## Calculated distance to the site's neighbours and substitution energy for gallium-doped crystals

Listed below are the distance to the site's neighbours and substitution energy of 8 gallium-doped crystals. All values were calculated with PBEsol using VASP.

```
crystal     crystal structure                      defect  mean distance to neighbours (Å)  substitution energy (eV)
HgCdTe2                  P3m1  Ga-doped, cell of 36 atoms                            2.698                      0.14
CdNi3C                  Pm-3m  Ga-doped, cell of 40 atoms                            2.572                     -0.99
ZnCd3Se2S2               P3m1  Ga-doped, cell of 32 atoms                            2.534                      0.83
MgZnCd2S4                P3m1  Ga-doped, cell of 32 atoms                            2.466                      1.10
ReTeS                   F-43m  Ga-doped, cell of 24 atoms                            2.441                      1.18
Ni2MoSi3                  R3m  Ga-doped, cell of 24 atoms                            2.377                      0.11
Al2O3                    R-3c  Ga-doped, cell of 40 atoms                            1.982                      3.09
SiGeO4                 I4_1md  Ga-doped, cell of 36 atoms                            1.929                      1.31
```

A tendency is seen for the distance to the site's neighbours to be smaller in crystals whose substitution energy is higher. An exception is Ga-doped ZnCd3Se2S2: its substitution energy is higher than that of Ga-doped Ni2MoSi3 (0.83 eV against 0.11 eV), yet its distance to the site's neighbours is larger (2.534 Å against 2.377 Å). The distance to the site's neighbours ranges from 1.929 Å for Ga-doped SiGeO4 to 2.698 Å for Ga-doped HgCdTe2.

The defects are neutral, and their energies refer to atoms exchanged with the pure elements.